We tabulate the change in volume per atom and distance to the site's neighbours for 9 point defects in crystals that contain tantalum. Every entry was calculated. The method is r2SCAN+D3(BJ), and the program is VASP 6.6.1.

\begin{tabular}{lrrrr}
\hline
crystal & crystal structure & defect & change in volume (\%) & mean distance to neighbours (Å) \\
\hline
HfTaTe4 & P-3m1 & Bi-doped, cell of 24 atoms & 2.9 & 3.003 \\
Ta2Se & P4/nmm & 12.5\% Sb & 2.2 & 3.023 \\
TaSnSe2S2 & Pm & Sb-doped, cell of 24 atoms & 1.9 & 2.926 \\
TaMoSeS3 & P3m1 & Sc-doped, cell of 24 atoms & 1.8 & 2.522 \\
TaMoS4 & P-6m2 & I-doped, cell of 24 atoms & 1.8 & 2.754 \\
TaSnSeS3 & Pm & Sb-doped, cell of 24 atoms & 0.5 & 2.668 \\
TaNbW2Se8 & Pmm2 & As-doped, cell of 24 atoms & -0.1 & 2.554 \\
Ta2WMoS8 & Pmm2 & 6.25\% Cl & -0.2 & 2.509 \\
Ta2CuS4 & P3m1 & N-doped, cell of 28 atoms & -1.5 & 1.938 \\
\hline
\end{tabular}

Ta2Se with 12.5% Sb has the largest distance to the site's neighbours in the table, at 3.023 Å. N-doped Ta2CuS4 has the smallest, at 1.938 Å. The distance to the site's neighbours mostly grows with the change in volume per atom. A few crystals may break this pattern. Sc-doped TaMoSeS3 and Sb-doped TaSnSeS3 go against this tendency. Sc-doped TaMoSeS3 has the larger change in volume per atom, 1.8 % against 0.5 %. Yet its distance to the site's neighbours is smaller, 2.522 Å against 2.668 Å. Consider the 6 crystals that contain sulfur. On average their distance to the site's neighbours is 2.553 Å. The other crystals average 2.860 Å.